**Computed formation energy and Poisson's ratio of crystals of space group Amm2**

The following data cover 7 crystals of space group Amm2. For each, the table gives the formation energy and Poisson's ratio, calculated with SevenNet-0 in SevenNet.

```
crystal	formation energy (eV/atom)	Poisson's ratio
MgZnGe4O10	-1.75	0.329
MgZnSn4O10	-1.75	0.338
BaSrHfTiO6	-3.28	0.256
BaHf2PbO6	-3.01	0.278
La2SiGe	-0.81	0.344
MgZnSi4O10	-2.43	0.282
Ca8Bi3SbO2	-1.56	0.287
```

Of the crystals listed, La2SiGe has the highest Poisson's ratio, at 0.344, and BaSrHfTiO6 has the lowest Poisson's ratio, at 0.256. The Poisson's ratio and the formation energy tend to go together here. Where the Poisson's ratio is higher, the formation energy is mostly higher as well. One exception is MgZnSn4O10. Its Poisson's ratio is higher than that of Ca8Bi3SbO2 (0.338 against 0.287), yet its formation energy is lower (-1.75 eV/atom against -1.56 eV/atom). The Poisson's ratio rises at every step along MgZnSi4O10 0.282, MgZnGe4O10 0.329, MgZnSn4O10 0.338. In this series one element is replaced by the next one down its group, and nothing else changes.